This table summarises the elastic constant C12, longitudinal speed of sound and Debye temperature of 9 crystals that contain tin. Each value comes from a MACE-MPA-0 calculation run in MACE 0.3.16.

| crystal | C12 (GPa) | longitudinal speed of sound (km/s) | elastic Debye temperature (K) |
|---|---|---|---|
| Cu2GeSnO6 (R3) | 154.01 | 6.17 | 427.17 |
| CoNi6Sn (P4/mmm) | 142.59 | 5.73 | 445.34 |
| Ni3AuSn2 (P-3m1) | 129.83 | 4.00 | 228.30 |
| MgCdSn2O6 (R3) | 120.68 | 5.79 | 431.84 |
| Co2AuSn (P4/mmm) | 85.95 | 3.96 | 262.38 |
| SnSbO4 (I-4m2) | 62.49 | 5.42 | 312.01 |
| Si9SnC2 (P3) | 49.39 | 6.03 | 426.50 |
| CdSnTeSe (R3m) | 32.15 | 3.01 | 163.58 |
| Rb2SnBr6 (Fm-3m) | 5.36 | 2.03 | 113.88 |

In terms of elastic constant C12, the extremes are Cu2GeSnO6 (154.01 GPa) and Rb2SnBr6 (5.36 GPa). As a rule, though not in every case, the elastic constant C12 is higher where the Debye temperature is higher. For Si9SnC2 and Ni3AuSn2 the pattern is reversed: Si9SnC2 has the higher Debye temperature (426.50 K vs 228.30 K) but the lower elastic constant C12 (49.39 GPa vs 129.83 GPa). For MgCdSn2O6, the Debye temperature is 431.84 K and the elastic constant C12 120.68 GPa. For Si9SnC2, the figures are 426.50 K and 49.39 GPa, so a similar Debye temperature comes with a clearly different elastic constant C12.